Each row is one of 10 crystals that contain silicon. The columns give the formation energy, density and volume per atom. These were calculated in VASP with PBE.

```
crystal,formation energy (eV/atom),density (g/cm³),volume per atom (Å³)
Hf2SiGeO8 (Pm),-2.7250,7.52,10.772
Ti4CoNi3Si4 (Pm),-0.8346,5.66,13.167
Y10Si3Ge3 (P-62m),-0.7830,4.96,24.938
ScNbSi4 (Amm2),-0.5013,4.39,15.788
SiS2 (P6_222),-0.3932,1.90,26.868
Sr5Zr3Si8 (C2),-0.3897,4.08,23.823
CoNi2RuSi8 (R-3m),-0.3838,5.09,13.644
Sr3CaSi8 (R32),-0.3519,3.16,23.091
Hf2TaVSi4 (Pmmm),-0.3117,9.10,16.002
VWSi2C4 (P3m1),0.1809,6.15,11.436
```

Crystals with a higher density mostly have a smaller volume per atom. Compare Hf2TaVSi4 and Ti4CoNi3Si4. Hf2TaVSi4 has a higher density, 9.10 g/cm³ against 5.66 g/cm³. Yet its volume per atom is larger, 16.002 Å³ against 13.167 Å³.

The atoms of Hf2TaVSi4 take more room than those of Ti4CoNi3Si4. They are also heavier, with a mean atomic mass of 88 u against 45 u. That makes Hf2TaVSi4 the denser of the two. Compare also Y10Si3Ge3 with Sr3CaSi8. Y10Si3Ge3 has the higher density of the two (4.96 g/cm³ and 3.16 g/cm³). Even so, the volume per atom of Y10Si3Ge3 is larger: 24.938 Å³, against 23.091 Å³ for Sr3CaSi8. Y10Si3Ge3 has the larger volume per atom, yet it is denser than Sr3CaSi8. The reason is its heavier atoms. The mean atomic mass is 74 u for Y10Si3Ge3 and 44 u for Sr3CaSi8. The volume per atom is largest for SiS2 (26.868 Å³) and smallest for Hf2SiGeO8 (10.772 Å³).

Volumes from PBE are usually a little larger than measured ones. The densities are then slightly too low.